Crystals of space group P4/mmm that contain tellurium: elastic constant C13, bulk modulus and formation energy

The table below lists the elastic constant C13, bulk modulus and formation energy of 6 crystals of space group P4/mmm that contain tellurium, calculated with PET-OMAD-S in UPET.

```
crystal     C13 (GPa)  bulk modulus (GPa)  formation energy (eV/atom)
GaInTe2         34.50                49.7                     -0.2446
CdPtTeSe        46.16                97.2                     -0.1597
NaLiSc2Te4      19.31                49.9                     -1.0505
ZnPtTeSe        50.20                99.8                     -0.1915
SnPb3Te3Se       1.30                38.9                     -0.3802
HgPtTeSe        55.15               102.2                     -0.0163
```

A higher elastic constant C13 mostly goes with a higher formation energy in this table. The trend does not hold for every pair. NaLiSc2Te4 has the higher elastic constant C13 (19.31 GPa against 1.30 GPa), yet its formation energy is lower than that of SnPb3Te3Se (-1.0505 eV/atom against -0.3802 eV/atom). Consider ZnPtTeSe -0.1915 eV/atom, CdPtTeSe -0.1597 eV/atom, HgPtTeSe -0.0163 eV/atom. Only one element is exchanged, each time for the next one down the group, and the formation energy rises every time. Of the crystals in the table, 3 contain platinum. Their mean formation energy is -0.1225 eV/atom, against -0.5584 eV/atom for the others. The highest formation energy in the table belongs to HgPtTeSe, with -0.0163 eV/atom. The lowest belongs to NaLiSc2Te4, with -1.0505 eV/atom. The calculations leave open whether each of these crystals can be made. Some exist only on paper.